# Mean nearest-neighbour distance and bulk modulus of crystals of space group Imma

This page collects calculated mean nearest-neighbour distance and bulk modulus for 11 crystals of space group Imma. The calculations were carried out in the unnamed code at the PBE level. No calculation is needed for the mean atomic mass, which is given by the formula.

| crystal | mean atomic mass (u) | mean nearest-neighbour distance (Å) | bulk modulus (GPa) |
|---|---|---|---|
| FeCoSi4 | 38 | 2.3252 | 177.2 |
| MgZnSnO4 | 39 | 2.0293 | 144.5 |
| In2SiGeO7 | 40 | 1.9121 | 206.0 |
| TiNbN2 | 42 | 2.1483 | 292.9 |
| CrAlCdS4 | 46 | 2.4440 | 80.6 |
| ScInN2 | 47 | 2.2779 | 178.2 |
| ZnCdSiS4 | 48 | 2.3792 | 73.0 |
| GaInCdO4 | 52 | 2.0840 | 136.5 |
| ZnCdGeS4 | 54 | 2.4548 | 67.4 |
| ZrHfSi2S2 | 65 | 2.6054 | 128.5 |
| ZrPtS4 | 69 | 2.4584 | 36.6 |

- When the crystals are compared by bulk modulus, those with the higher values are mostly found to have a smaller mean nearest-neighbour distance.
- An exception is found for FeCoSi4 and GaInCdO4: the bulk modulus of FeCoSi4 is higher (177.2 GPa against 136.5 GPa), yet its mean nearest-neighbour distance is larger (2.3252 Å against 2.0840 Å).
- Among the listed crystals, the mean nearest-neighbour distance is largest for ZrHfSi2S2, at 2.6054 Å, and smallest for In2SiGeO7, at 1.9121 Å.